Point defects in crystals that contain silver: change in volume per atom and distance to the site's neighbours

The change in volume per atom and distance to the site's neighbours of 6 point defects in crystals that contain silver in this table come from TPSS calculations in VASP.

| crystal | crystal structure | defect | change in volume (%) | mean distance to neighbours (Å) |
|---|---|---|---|---|
| AgO | P4_2/mmc | 25% Li | −9.3 | 2.04 |
| Ag | P6_3/mmc | 25% Pt | −3.8 | 2.85 |
| Ag3Sn | Pmmn | 16.7% Zn | −0.9 | 2.96 |
| AgAuPd2Sn2 | P-3m1 | Hg-doped, cell of 36 atoms | 0.8 | 3.04 |
| CuAg4AuSn4 | Pm | 12.5% Pb | 1.0 | 3.03 |
| Cu3Ag3Sn2 | Pm | 16.7% Cd | 2.2 | 2.96 |

Of all crystals here, Hg-doped AgAuPd2Sn2 has the largest distance to the site's neighbours and AgO with 25% Li the smallest. Where the change in volume per atom is larger, the distance to the site's neighbours is usually larger too. Cu3Ag3Sn2 with 16.7% Cd does not fit this trend. Its change in volume per atom is larger than that of Hg-doped AgAuPd2Sn2 (2.2 % against 0.8 %), yet its distance to the site's neighbours is smaller (2.96 Å against 3.04 Å).